# Data set on crystals that contain oxygen: band gaps

In the table, 8 crystals that contain oxygen are listed together with their band gaps, obtained from PBEsol calculations performed in CP2K. These calculations start from structures relaxed with a different method, r2SCAN. The mean atomic mass listed for each crystal is fixed by its formula rather than computed.

| crystal | band gap (eV) | mean atomic mass (u) |
|---|---|---|
| YMg2TaO6 (P4/mmm) | 0.17 | 41.45 |
| SrBiAsO6 (P312) | 1.88 | 51.95 |
| SrGaBO4 (Pnma) | 3.61 | 33.16 |
| BaYFe2O5 (P4/mmm) | 0.00 | 46.44 |
| SnO2 (Pbcn) | 1.27 | 50.24 |
| Sr2ZrSnO6 (I4/m) | 4.12 | 48.12 |
| Sr6SnO8 (Fm-3m) | 2.35 | 51.49 |
| ZrHfGe2O8 (Pm) | 3.72 | 45.25 |

For the crystals listed here, the band gap and the mean atomic mass appear to be unrelated. The smallest band gap was calculated for BaYFe2O5, 0.00 eV, whereas Sr2ZrSnO6 reaches the largest band gap in the set, 4.12 eV. Separating the 4 crystals that contain strontium from the others gives mean band gaps of 2.99 eV and 1.29 eV, respectively.